Table of densities for crystals of space group P4/mmm

Here we give the densities of 19 crystals of space group P4/mmm. The values come from PBE calculations in the unnamed plane-wave code. The mean atomic mass comes from the formula alone, not from the calculations.

```
crystal   mean atomic mass (u)  density (g/cm³)
Pb4Te3Se                   161              7.8
La6N                       121              6.3
LaTaO                      112              6.5
HfPdSe2                    111              9.0
La3LuO2                    104              4.8
SrHfO                       94              7.6
TaTlO4                      75             10.7
Ga4SeS                      65              4.1
PtC3                        58             10.0
SbS3                        54              3.0
SrTiO                       50              2.8
Ca2Ge2N                     48              2.8
Y3AlN4                      44              5.3
TaAl2O4                     43              6.6
KCl2                        37              1.9
LiTaH4                      32              4.6
YAl2N3                      31              4.2
Mg3TiN                      27              1.6
AlH2                        10              1.9
```

In most cases, a crystal with a higher density also has a higher mean atomic mass. This is a tendency, not a law. Compare PtC3 and La6N: density 10.0 g/cm³ and 6.3 g/cm³, mean atomic mass 58 u and 121 u. Here the crystal with the higher density has the lower mean atomic mass, against the trend. In La6N each atom takes up 32.1 Å³. In PtC3 it takes up 9.6 Å³. This difference explains why La6N is the less dense crystal, even with its heavier atoms. Density is simply mean atomic mass divided by volume per atom. A further case does not fit either. For TaAl2O4 the density is 6.6 g/cm³, and for Ga4SeS it is 4.1 g/cm³. The density of TaAl2O4 is therefore higher. Its mean atomic mass, however, is lower: 43 u for TaAl2O4 and 65 u for Ga4SeS. The atoms of Ga4SeS are heavier, yet Ga4SeS is less dense than TaAl2O4. The reason is that they take up more room. The volume per atom is 26.3 Å³ for Ga4SeS and 10.8 Å³ for TaAl2O4. Density is mean atomic mass divided by volume per atom, so the larger volume outweighs the higher mass. Compare LaTaO with TaAl2O4. Their density is close, 6.5 g/cm³ and 6.6 g/cm³. But the mean atomic mass is 112 u for LaTaO and 43 u for TaAl2O4.